Computed band gaps for crystals of space group Cmcm

Using VASP 6.6.1 with RPBE, we computed the band gaps of 7 crystals of space group Cmcm, and the table reports the results. The calculations start from structures that had been relaxed with PBE. Only the mean atomic mass is not a computed quantity here, as it is determined by the formula.

| crystal | band gap (eV) | mean atomic mass (u) |
|---|---|---|
| TiSi2 | 0.00 | 34.7 |
| YScInN3 | 0.99 | 48.5 |
| AgBF4 | 3.33 | 32.4 |
| NaBF4 | 8.05 | 18.3 |
| CuBF4 | 2.08 | 25.1 |
| K2PdAs2 | 0.75 | 66.9 |
| LiBF4 | 8.62 | 15.6 |

The largest band gap in the table belongs to LiBF4 (8.62 eV), and the smallest to TiSi2 (0.00 eV). As a rule, though not without exceptions, the crystals with the higher mean atomic masses show the smaller band gaps. An example that departs from the trend is YScInN3. Its mean atomic mass of 48.5 u lies above the 34.7 u of TiSi2, yet its band gap is larger: 0.99 eV against 0.00 eV.